# Calculated formation energy, density of states near the Fermi level, mean nearest-neighbour distance and density for crystals that contain boron

The table below lists formation energy, density of states near the Fermi level, mean nearest-neighbour distance and density for 10 crystals that contain boron. All values were calculated with PBE+D3(BJ) in VASP 6.6.1.

<table>
<tr><th>crystal</th><th>structure</th><th>formation energy (eV/atom)</th><th>DOS within 0.2 eV of the Fermi level (states/eV per atom)</th><th>mean nearest-neighbour distance (Å)</th><th>density (g/cm³)</th></tr>
<tr><td>InBBiAs</td><td>R3m</td><td>0.144</td><td>0.4</td><td>2.334</td><td>7.77</td></tr>
<tr><td>InBBiN</td><td>Cm</td><td>0.393</td><td>0.3</td><td>1.836</td><td>7.64</td></tr>
<tr><td>In2B3PN4</td><td>R3m</td><td>−0.190</td><td>0.2</td><td>1.767</td><td>5.70</td></tr>
<tr><td>BPTe4</td><td>I222</td><td>0.313</td><td>0.3</td><td>2.318</td><td>5.48</td></tr>
<tr><td>Ga2B3AsN4</td><td>R3m</td><td>−0.561</td><td>0.1</td><td>1.717</td><td>5.31</td></tr>
<tr><td>InBAsN</td><td>Cm</td><td>0.395</td><td>0.4</td><td>1.735</td><td>5.22</td></tr>
<tr><td>GaB3As2N2</td><td>Cm</td><td>−0.176</td><td>0.1</td><td>1.676</td><td>4.50</td></tr>
<tr><td>InB3SbN3</td><td>Pmm2</td><td>−0.117</td><td>0.2</td><td>1.599</td><td>3.31</td></tr>
<tr><td>AlB3As2N2</td><td>Imm2</td><td>0.018</td><td>0.0</td><td>1.767</td><td>3.30</td></tr>
<tr><td>B4AsN3</td><td>Imm2</td><td>−0.226</td><td>0.1</td><td>1.533</td><td>3.06</td></tr>
</table>

The highest formation energy belongs to InBAsN, with 0.395 eV/atom. The lowest belongs to Ga2B3AsN4, with −0.561 eV/atom. Crystals with a higher density of states near the Fermi level mostly have a higher formation energy as well. It is a tendency, not a strict rule. In2B3PN4 and AlB3As2N2 go against this. In2B3PN4 has the higher density of states near the Fermi level, 0.2 states/eV per atom against 0.0 states/eV per atom. Yet its formation energy is lower, −0.190 eV/atom against 0.018 eV/atom.